Values of volume per atom, maximum atomic spin moment, band gap and density are given for 6 crystals that contain oxygen. They were obtained from PBEsol calculations run in the unnamed code.

\begin{tabular}{lrrrrr}
\hline
crystal & structure & volume per atom (Å³) & max. spin moment of an atom (μB) & band gap (eV) & density (g/cm³) \\
\hline
NiO & R-3m & 8.740 & 1.3 & 0.7 & 7.096 \\
CeCu2BiSe2O2 & P4mm & 16.754 & 0.7 & 0.0 & 8.253 \\
Nd2NiO4 & I4/mmm & 12.402 & 2.7 & 0.0 & 7.865 \\
ErWO4 & Cmmm & 12.850 & 2.7 & 0.0 & 8.940 \\
VO2 & Pnma & 10.415 & 0.8 & 0.0 & 4.408 \\
Nd2CoO4 & I4/mmm & 12.522 & 2.7 & 0.0 & 7.794 \\
\hline
\end{tabular}

Crystals with a higher density tend to have a larger volume per atom. The trend does not hold for NiO relative to VO2: density 7.096 g/cm³ against 4.408 g/cm³, volume per atom 8.740 Å³ against 10.415 Å³. The crystal with the higher density thus has the smaller volume per atom. The density follows from two quantities, the mean atomic mass and the volume per atom, as their quotient. If these are given in u and Å³, the quotient times 1.6605 is the density in g/cm³. Extremes of volume per atom: maximum 16.754 Å³ (CeCu2BiSe2O2), minimum 8.740 Å³ (NiO). With PBEsol, calculated band gaps usually fall below the measured values.